Density of states near the Fermi level and mean nearest-neighbour distance across crystals of space group Pmn2_1

Each row holds one of 10 crystals of space group Pmn2_1, with its density of states near the Fermi level and mean nearest-neighbour distance as calculated by LDA in SIESTA 5.4.2.

```
crystal,DOS within 0.2 eV of the Fermi level (states/eV per atom),mean nearest-neighbour distance (Å)
TiWSi2,0.5,2.4860
CuSnSb,0.4,2.5631
InCuAgSn,0.3,2.6745
ZrPtSi2,0.3,2.5606
Pt2SiGe,0.2,2.4587
PdPtSiGe,0.2,2.4614
PdIrSi2,0.2,2.3802
NiIrSi2,0.2,2.3291
PtIrSi2,0.1,2.3883
ZnSiB2C,0.1,1.8354
```

At 2.6745 Å, the mean nearest-neighbour distance of InCuAgSn is the largest in the table. ZnSiB2C sits at the other end with 1.8354 Å. In most cases, a crystal whose mean nearest-neighbour distance is larger also has a higher density of states near the Fermi level. The tendency does not hold for InCuAgSn and TiWSi2. Although InCuAgSn has a larger mean nearest-neighbour distance (2.6745 Å, against 2.4860 Å for TiWSi2), its density of states near the Fermi level of 0.3 states/eV per atom is lower than the 0.5 states/eV per atom of TiWSi2. The mean nearest-neighbour distance climbs at each step of the series NiIrSi2 2.3291 Å, PdIrSi2 2.3802 Å, PtIrSi2 2.3883 Å, in which one element descends its group. With mean nearest-neighbour distances of 2.4860 Å and 2.4587 Å, TiWSi2 and Pt2SiGe are almost alike in this respect. Their densities of states near the Fermi level, 0.5 states/eV per atom and 0.2 states/eV per atom, are not.